Table 1 lists the minimum direct gap and static permittivity of 11 crystals of four elements. I calculated all values with PBE in Quantum ESPRESSO.

| crystal | structure | minimum direct gap (eV) | static relative permittivity |
|---|---|---|---|
| ScAlInN3 | P-3m1 | 1.48 | 37 |
| MgCdPb2O4 | Pm | 2.10 | 12 |
| ZrSi4GeN8 | I-4 | 2.34 | 15 |
| Cs2AgBiCl6 | Fm-3m | 2.78 | 15 |
| Ba2HfTiO6 | Amm2 | 3.16 | 36 |
| NaMgBO3 | C2/c | 3.63 | 9 |
| Sr2TaAlO6 | Fm-3m | 3.66 | 28 |
| RbKZn2F6 | Fm-3m | 3.71 | 10 |
| Cs2LiYCl6 | Fm-3m | 4.95 | 14 |
| CsRbGeF6 | F-43m | 5.98 | 7 |
| Rb2CaMgF6 | Fm-3m | 6.77 | 8 |

- Crystals with a larger minimum direct gap tend to have a lower static permittivity, although the trend is not strict.
- The trend breaks down for Sr2TaAlO6 relative to MgCdPb2O4. Its minimum direct gap is larger, at 3.66 eV against 2.10 eV, but its static permittivity is higher, at 28 against 12.
- The 3 crystals that contain fluorine have a mean static permittivity of 8, compared with 21 for the remaining ones.